Computed minimum direct gap and ionisation energy of films that contain magnesium

The table lists 8 films that contain magnesium with their minimum direct gap and ionisation energy, calculated with PBEsol in VASP.

| crystal | crystal structure | film | minimum direct gap (eV) | ionisation energy (eV) |
|---|---|---|---|---|
| MgO(110) | – | 12 Å, Mg at the surface | 2.131 | 4.672 |
| Mg2ZnSnO4(110) | I4mm | 8.7 Å | 1.996 | 4.975 |
| MgZnCd2O4(11-20) | P3m1 | 8.5 Å | 0.822 | 5.586 |
| Mg3TeSeS(11-20) | P3m1 | 6.4 Å | 2.373 | 5.638 |
| MgBeSe2(11-20) | P3m1 | 9.7 Å | 2.910 | 5.816 |
| MgCd2S3(11-20) | P3m1 | 6.1 Å | 2.172 | 5.999 |
| MgCdTeS(11-20) | P3m1 | 4.3 Å | 2.733 | 6.109 |
| MgSiO3(100) | – | 10 Å, Si at the surface | 3.191 | 6.519 |

The minimum direct gap ranges from 0.822 eV for MgZnCd2O4(11-20) to 3.191 eV for MgSiO3(100). Comparing any two crystals, the one with the larger minimum direct gap usually has the higher ionisation energy too. MgO(110) and MgZnCd2O4(11-20) go against this tendency: MgO(110) has the larger minimum direct gap (2.131 eV against 0.822 eV), yet its ionisation energy, 4.672 eV, is lower than that of MgZnCd2O4(11-20), 5.586 eV. A mean minimum direct gap of 1.909 eV holds for the 3 crystals that contain cadmium, against 2.520 eV for the rest.